# Calculated outward shift of the neighbours and maximum shift of a host atom for point defects in crystals that contain arsenic

We now look at 13 point defects in crystals that contain arsenic. Their outward shift of the neighbours and maximum shift of a host atom, as given below, come from MACE-MPA-0 calculations carried out in MACE.

| crystal | crystal structure | defect | mean outward shift of neighbours (Å) | max. shift of a host atom (Å) |
|---|---|---|---|---|
| In7As5P2 | R3m | As vacancy (site 2 of 5), cell of 41 atoms | −0.5 | 0.746 |
| ScAsO4 | I4_1/amd | As vacancy, cell of 35 atoms | −0.4 | 1.494 |
| Al4Ga2Sb3As2P | Pm | Sb vacancy (site 3 of 3), cell of 47 atoms | −0.4 | 0.693 |
| AlAs | I-4m2 | As vacancy, −1% biaxial strain in the (001) plane, cell of 31 atoms | −0.4 | 0.385 |
| AlIn6As6P | Cm | In vacancy (site 5 of 6), cell of 27 atoms | −0.3 | 0.345 |
| Al3SbAsP | P3m1 | Al vacancy (next to 3 As and 1 Sb), cell of 23 atoms | −0.3 | 0.430 |
| Al4SbAs3 | Cm | Al vacancy (site 2 of 4), +1.2% biaxial strain in the (10-10) plane, cell of 31 atoms | −0.2 | 0.190 |
| AlIn4As4P | Cm | Al-on-In antisite (site 4 of 4), cell of 30 atoms | −0.2 | 0.156 |
| CaAuAs | P6_3/mmc | Au vacancy, cell of 23 atoms | −0.1 | 0.149 |
| AlGa3As2P2 | P3m1 | P-on-Ga antisite (next to 4 As), cell of 32 atoms | −0.1 | 0.100 |
| Ga2In3As3P2 | R3m | P-on-Ga antisite (next to 4 As), cell of 30 atoms | 0.0 | 0.110 |
| ZrCuSiAs | P4/nmm | Si vacancy, cell of 31 atoms | 0.0 | 0.038 |
| RuAs2 | Pnnm | As-on-Ru antisite, cell of 24 atoms | 0.1 | 0.169 |

The maximum shift of a host atom ranges from 0.038 Å for the Si vacancy in ZrCuSiAs up to 1.494 Å for the As vacancy in ScAsO4. Crystals with a larger maximum shift of a host atom mostly have a smaller outward shift of the neighbours, although this is a tendency rather than a strict rule. Not every pair follows this. Although the As-on-Ru antisite in RuAs2 has a larger maximum shift of a host atom than the P-on-Ga antisite in AlGa3As2P2 (0.169 Å against 0.100 Å), its outward shift of the neighbours is larger (0.1 Å against −0.1 Å).